### Volume per atom and net spin moment per atom of crystals that contain cadmium

VASP was used to calculate volume per atom and net spin moment per atom at the PBE level for 14 crystals that contain cadmium, and the table reports the values obtained. Mean atomic masses are obtained from the formulas, not from the calculations. The calculations leave open whether every crystal here can be made. Several may exist only on paper.

```
crystal	structure	mean atomic mass (u)	volume per atom (Å³)	net moment per atom (μB)
Cd2Co12Si7	P-6	54	12.3	0.2
Mg2CdCu3O6	Cm	37	12.6	0.2
Zn2Cd3CuO6	P3m1	52	14.5	0.1
V10CdFe2Sn3	Pmmm	68	14.9	0.1
Mn2ZnCd3O6	Cm	51	15.0	0.8
Cd3FeNi2	Fd-3m	85	15.9	0.6
Li2CdNi11Bi7	Pm	106	17.6	0.0
CaCd3Ni2	Cmcm	82	19.6	0.0
MnCd3	P4/mmm	98	19.9	0.0
Sc5Mn2Cd4	Pbam	71	20.6	0.5
MnCd2Sn2	Imma	103	23.9	0.0
Cd3CoSeS3	Amm2	71	24.8	0.4
MnCdTe2	P-3m1	106	26.8	1.2
Eu2CdHg	Heusler	154	29.8	3.5
```

The largest value of volume per atom is found for Eu2CdHg, the smallest for Cd2Co12Si7. The two values are 29.8 Å³ and 12.3 Å³. The data show a tendency for a higher mean atomic mass to go with a larger volume per atom. Compare Li2CdNi11Bi7 (mean atomic mass 106 u, volume per atom 17.6 Å³) with Cd3CoSeS3 (mean atomic mass 71 u, volume per atom 24.8 Å³). Here the crystal with the higher mean atomic mass has the smaller volume per atom.